## Mean nearest-neighbour distance, formation energy and density of crystals that contain niobium

The table lists 9 crystals that contain niobium. For each crystal it gives the mean nearest-neighbour distance, formation energy and density. All values were calculated with r2SCAN+rVV10 in VASP.

| crystal | mean nearest-neighbour distance (Å) | formation energy (eV/atom) | density (g/cm³) |
|---|---|---|---|
| NbW2Si6 (C222) | 2.54 | -0.36 | 8.5 |
| NbCo2Pt (P4/mmm) | 2.63 | -0.28 | 12.8 |
| NbMoS4 (Cm) | 2.42 | -1.16 | 4.7 |
| NbReWMoS8 (Pmm2) | 2.40 | -0.95 | 6.2 |
| TiNbW2Se8 (Pmm2) | 2.54 | -0.81 | 7.3 |
| TaNbSi2 (P4/mmm) | 2.56 | -0.14 | 8.1 |
| NbCo2Ni (P4/mmm) | 2.55 | -0.09 | 9.4 |
| NbSiC2 (R3m) | 1.77 | 0.34 | 4.7 |
| NbFeBi (half-Heusler) | 2.61 | 0.14 | 10.8 |

NbCo2Pt has the largest mean nearest-neighbour distance in the table, at 2.63 Å. NbSiC2 has the smallest, at 1.77 Å. Crystals with a higher density mostly have a larger mean nearest-neighbour distance as well. This is a tendency, not a strict rule. An exception: NbW2Si6 has a density of 8.5 g/cm³, above the 8.1 g/cm³ of TaNbSi2. Its mean nearest-neighbour distance, 2.54 Å, is smaller than the 2.56 Å of TaNbSi2.